The transverse speed of sound and minimum optical phonon frequency given here for 7 crystals that contain zinc are calculated values (PET-OMat-S, UPET).

| crystal | structure | transverse speed of sound (km/s) | min. optical phonon at Γ (cm⁻¹) |
|---|---|---|---|
| ZnSbS | Pnma | 1.561 | −46 |
| ZnSe | wurtzite | 2.297 | 53 |
| Zn3TeSeS | Imm2 | 2.298 | 54 |
| Mg3Zn3Cd2S8 | Cmm2 | 2.583 | 58 |
| VZnCu2S4 | I-4 | 2.394 | 73 |
| HfZnFe2O6 | R3 | 3.160 | 111 |
| NbZn3 | Cu3Au type | 2.990 | 145 |

A higher transverse speed of sound is mostly accompanied by a higher minimum optical phonon frequency in this table. Compared with VZnCu2S4, Mg3Zn3Cd2S8 has a higher transverse speed of sound (2.583 km/s against 2.394 km/s) and nevertheless a lower minimum optical phonon frequency (58 cm⁻¹ against 73 cm⁻¹). NbZn3 has the highest minimum optical phonon frequency of all entries, 145 cm⁻¹, while ZnSbS has the lowest minimum optical phonon frequency, −46 cm⁻¹. The mean minimum optical phonon frequency is 35 cm⁻¹ over the 4 entries that contain sulfur and 103 cm⁻¹ over all other entries. Negative frequencies in the table denote imaginary modes. Their presence indicates that the structure is not stable in this form.